## Crystals of space group P4/m that contain boron: lattice parameter c, mean nearest-neighbour distance and formation energy

This table gathers 10 crystals of space group P4/m that contain boron and gives the lattice parameter c, mean nearest-neighbour distance and formation energy of each, as PBEsol predicts them in VASP.

```
crystal    c (Å)  mean nearest-neighbour distance (Å)  formation energy (eV/atom)
Hf5NbB4     3.42                                 2.26                       -0.54
HfNb5B4     3.28                                 2.21                       -0.66
MnCr4FeB4   2.88                                 2.02                       -0.49
LaYB4C4     3.71                                 1.77                       -0.47
LaLuB4C4    3.65                                 1.76                       -0.43
SrTiB4C4    3.42                                 1.74                       -0.15
CaZrB4C4    3.34                                 1.73                       -0.37
CaHfB4C4    3.31                                 1.72                       -0.33
CaTaB4C4    3.20                                 1.72                       -0.12
CaTiB4C4    3.25                                 1.71                       -0.24
```

Hf5NbB4 has the largest mean nearest-neighbour distance in the table, 2.26 Å, while CaTiB4C4 has the smallest, 1.71 Å. The table shows an opposing tendency: a larger mean nearest-neighbour distance usually goes with a lower formation energy. The trend does not hold for SrTiB4C4 and CaHfB4C4. The mean nearest-neighbour distance of SrTiB4C4 (1.74 Å) exceeds that of CaHfB4C4 (1.72 Å), while the formation energy of SrTiB4C4 (-0.15 eV/atom) is higher than the -0.33 eV/atom of CaHfB4C4. The mean nearest-neighbour distance barely separates SrTiB4C4 (1.74 Å) from CaZrB4C4 (1.73 Å). The formation energy does, with -0.15 eV/atom against -0.37 eV/atom. Moving one element down its group does not shift the mean nearest-neighbour distance in a single direction: CaTiB4C4 1.71 Å, CaZrB4C4 1.73 Å, CaHfB4C4 1.72 Å.